# The band gap, effective electron mass, density and effective hole mass of crystals of space group P-6m2 that contain selenium from calculation

Table 1 lists the band gap, effective electron mass, density and effective hole mass of 8 crystals of space group P-6m2 that contain selenium. I calculated all values with r2SCAN in VASP.

| crystal | band gap (eV) | electron mass (mₑ) | density (g/cm³) | hole mass (mₑ) |
|---|---|---|---|---|
| Y2Te2Se | 0.91 | 0.91 | 4.75 | 0.2 |
| Ca3SeS2 | 2.32 | 0.60 | 2.99 | 0.7 |
| Sr3Te2Se | 2.31 | 0.52 | 4.63 | 0.6 |
| Ca3Te2Se | 2.03 | 0.51 | 4.09 | 0.5 |
| NaLiSe2 | 0.69 | 0.31 | 3.48 | 1.3 |
| Pb4Se3S | 1.46 | 0.28 | 6.48 | 0.3 |
| Ca4As2Se | 0.37 | 0.26 | 2.49 | 1.0 |
| Mg4As2Se | 1.08 | 0.16 | 2.85 | 0.5 |

I find the highest density for Pb4Se3S (6.48 g/cm³) and the lowest density for Ca4As2Se (2.49 g/cm³). The effective hole mass and the density broadly run against each other in this table. A larger effective hole mass usually comes with a lower density. An exception is NaLiSe2: its effective hole mass of 1.3 mₑ is larger than that of Mg4As2Se (0.5 mₑ), but its density is higher, 3.48 g/cm³ compared with 2.85 g/cm³. The mean density is 3.19 g/cm³ among the 3 crystals that contain calcium and 4.44 g/cm³ among those that do not.